## Crystals with the cubic perovskite structure that contain oxygen: density of states near the Fermi level and degree of spin polarisation near the Fermi level

This entry covers 6 crystals with the cubic perovskite structure that contain oxygen. Their density of states near the Fermi level and degree of spin polarisation near the Fermi level were calculated with r2SCAN, using VASP. The crystal structures had been relaxed with PBE before these calculations. The mean atomic mass needs no calculation. The formula fixes it.

```
crystal  mean atomic mass (u)  DOS within 0.2 eV of the Fermi level (states/eV per atom)  degree of spin polarisation (%)
LaMnO3                  48.37                                                        0.1                             99.8
SrVO3                   37.31                                                        0.3                             96.6
LaCoO3                  49.17                                                        0.8                             80.3
NdFeO3                  49.62                                                        1.4                             74.2
BaIrO3                  75.51                                                        0.7                             56.6
RuPbO3                  71.25                                                        0.3                             53.7
```

LaMnO3 has the highest degree of spin polarisation near the Fermi level in the table, at 99.8 %. RuPbO3 has the lowest, at 53.7 %. A higher degree of spin polarisation near the Fermi level usually goes with a lower mean atomic mass here. This is a tendency, not a strict rule. LaMnO3 and SrVO3 do not fit the tendency. The degree of spin polarisation near the Fermi level is 99.8 % for LaMnO3 and 96.6 % for SrVO3. The mean atomic mass is 48.37 u for LaMnO3 and 37.31 u for SrVO3, so the mean atomic mass of LaMnO3 is higher.